**Band gaps of crystals that contain nitrogen**

This table contains 8 crystals that contain nitrogen with their band gaps, calculated with LDA in Elk. All structures had been relaxed beforehand using PBE. Mean atomic mass is derived from the formula, not from the calculations.

```json
[
  {"crystal": "Li2SnN2", "structure": "P-3m1", "band gap (eV)": 1.84, "mean atomic mass (u)": 32.12},
  {"crystal": "NbN", "structure": "rock salt", "band gap (eV)": 0.00, "mean atomic mass (u)": 53.46},
  {"crystal": "BN", "structure": "zinc blende", "band gap (eV)": 4.34, "mean atomic mass (u)": 12.41},
  {"crystal": "YGaN2", "structure": "P-4m2", "band gap (eV)": 0.31, "mean atomic mass (u)": 46.66},
  {"crystal": "Hf2TiN3", "structure": "C2/m", "band gap (eV)": 0.00, "mean atomic mass (u)": 74.48},
  {"crystal": "ScInN2", "structure": "P3m1", "band gap (eV)": 1.34, "mean atomic mass (u)": 46.95},
  {"crystal": "CsRbHf2Cu2N4", "structure": "I-42m", "band gap (eV)": 0.19, "mean atomic mass (u)": 75.85},
  {"crystal": "Sc2GaN3", "structure": "P-3m1", "band gap (eV)": 0.71, "mean atomic mass (u)": 33.61}
]
```

In most cases, the larger the band gap, the lower the mean atomic mass. CsRbHf2Cu2N4 and NbN do not follow this tendency. The band gap of CsRbHf2Cu2N4 is larger (0.19 eV vs. 0.00 eV), yet its mean atomic mass is higher than that of NbN (75.85 u vs. 53.46 u). Band gaps calculated with LDA are usually smaller than measured ones.